This table contains 9 crystals that contain antimony. Their density and volume per atom were computed with PBE in VASP.

| crystal | density (g/cm³) | volume per atom (Å³) |
|---|---|---|
| CoSb2O4 (P4_2/mbc) | 5.525 | 15.73 |
| Ba2CuSb2O6 (I4/mmm) | 6.153 | 16.63 |
| Pt3Sb2Se2 (I2_13) | 10.753 | 21.77 |
| Ga3Sb2N (Imm2) | 5.717 | 22.59 |
| Ga3In3SbAsP4 (Pm) | 4.737 | 25.53 |
| AlGa3Sb4 (P-43m) | 4.994 | 30.06 |
| Ga3InSb4 (P3m1) | 5.322 | 31.63 |
| Al2BiSb (R3m) | 5.019 | 31.82 |
| CsSb2S4 (P-1) | 3.752 | 31.91 |

The highest density in the table is found for Pt3Sb2Se2 (10.753 g/cm³), the lowest for CsSb2S4 (3.752 g/cm³). A higher density is in general accompanied by a smaller volume per atom. One departure is seen for Pt3Sb2Se2, whose density of 10.753 g/cm³ is higher than the 5.525 g/cm³ of CoSb2O4, while its volume per atom of 21.77 Å³ is larger than the 15.73 Å³ of CoSb2O4. Although more volume per atom is taken up in Pt3Sb2Se2 than in CoSb2O4, Pt3Sb2Se2 is the denser of the two. This is because its atoms are heavier on average, with a mean atomic mass of 140.96 u compared with 52.35 u. Likewise, Ga3InSb4 is found to have a higher density than Ga3In3SbAsP4, 5.322 g/cm³ as opposed to 4.737 g/cm³, while its volume per atom is nevertheless larger, with 31.63 Å³ for Ga3InSb4 and 25.53 Å³ for Ga3In3SbAsP4. Because density is determined by mean atomic mass and volume per atom, the larger volume per atom of Ga3InSb4 is outweighed by its heavier atoms: the mean atomic mass is 101.38 u, compared with 72.85 u for Ga3In3SbAsP4. Ga3InSb4 is therefore denser than Ga3In3SbAsP4.